In the following table, 9 crystals of space group P6_3/m that contain oxygen are compared by their mean nearest-neighbour distance, density and minimum direct gap, as calculated with PBE in VASP 6.6.1.

| crystal | mean nearest-neighbour distance (Å) | density (g/cm³) | minimum direct gap (eV) |
|---|---|---|---|
| Cs2TiGe3O9 | 1.959 | 4.6 | 3.07 |
| LaH3O3 | 1.202 | 4.3 | 3.66 |
| SiSb2O7 | 1.832 | 4.2 | 1.78 |
| YH3O3 | 1.180 | 3.8 | 3.78 |
| SiAs2O7 | 1.717 | 3.6 | 2.92 |
| Ga2P3H3O9 | 1.536 | 3.0 | 5.18 |
| SiP2O7 | 1.555 | 2.8 | 5.77 |
| Sc2P3H3O9 | 1.550 | 2.2 | 4.68 |
| Li2CO3 | 1.547 | 2.2 | 5.35 |

A higher density tends to go with a smaller minimum direct gap, although the relation is not strict. The tendency does not hold for Cs2TiGe3O9 and SiSb2O7: Cs2TiGe3O9 has the higher density of the two, 4.6 g/cm³ against 4.2 g/cm³, but its minimum direct gap, 3.07 eV, is larger than that of SiSb2O7, 1.78 eV. LaH3O3 likewise departs from the trend. Its density (4.3 g/cm³) is higher than that of SiAs2O7 (3.6 g/cm³), while its minimum direct gap, at 3.66 eV, is larger than the 2.92 eV of SiAs2O7. At 5.77 eV, SiP2O7 has the largest minimum direct gap in the table, and SiSb2O7, at 1.78 eV, has the smallest. Averaged over the 3 crystals that contain phosphorus, the minimum direct gap is 5.21 eV. The remaining crystals give a mean of 3.43 eV. In the series SiP2O7 5.77 eV, SiAs2O7 2.92 eV, SiSb2O7 1.78 eV, where one element is replaced by the next one down in the same group, the minimum direct gap falls at each step. Measured volumes are usually a little smaller than those from PBE, so its densities are slightly too low. Such calculations leave open whether all the crystals listed can be made, and some exist only as theoretical structures.